## Results for nitrogen-doped crystals: change in volume per atom, distance to the site's neighbours and substitution energy

This table gives the change in volume per atom, distance to the site's neighbours and substitution energy of 10 nitrogen-doped crystals. The values are results of calculations with PET-MAD-S 1.6+D3(BJ) in UPET.

```
crystal	crystal structure	defect	change in volume (%)	mean distance to neighbours (Å)	substitution energy (eV)
Bi4Se3	R-3m	N-doped, cell of 28 atoms	-2.43	2.26	2.33
Mg2SO	P4/mmm	N-doped, +0.5% biaxial strain in the (001) plane, cell of 32 atoms	-1.58	2.15	1.88
AlGa2InAs4	R3m	N-doped, cell of 32 atoms	-3.62	2.11	1.69
WS2	P6_3/mmc	N-doped, +2% biaxial strain in the (0001) plane, cell of 24 atoms	0.13	2.03	1.65
W2SeS3	P3m1	N-doped, cell of 24 atoms	-1.25	2.03	1.56
WMoSe2S2	P3m1	N-doped, cell of 24 atoms	-1.10	2.02	1.54
HfS2	CdI2 type	N-doped, +1.6% biaxial strain in the (0001) plane, cell of 27 atoms	-0.43	2.05	1.41
Ga5As3P2	R3m	N-doped, cell of 40 atoms	-2.50	2.09	1.38
Si4SnC5	P3m1	N-doped, cell of 40 atoms	-0.53	1.94	-1.17
Al2CS	R3m	N-doped, cell of 28 atoms	-1.23	1.99	-2.32
```

Crystals with a larger distance to the site's neighbours tend to have a higher substitution energy as well. The rule is not strict. Not every pair follows this. N-doped Ga5As3P2 has a distance to the site's neighbours of 2.09 Å, and N-doped WS2 one of 2.03 Å. The substitution energy of N-doped Ga5As3P2 is lower, however, at 1.38 eV compared with 1.65 eV. Among these crystals, the substitution energy of N-doped Bi4Se3 is highest, namely 2.33 eV. That of N-doped Al2CS is lowest, namely −2.32 eV. We treat neutral defects only. The energies assume that atoms are exchanged with the pure elements.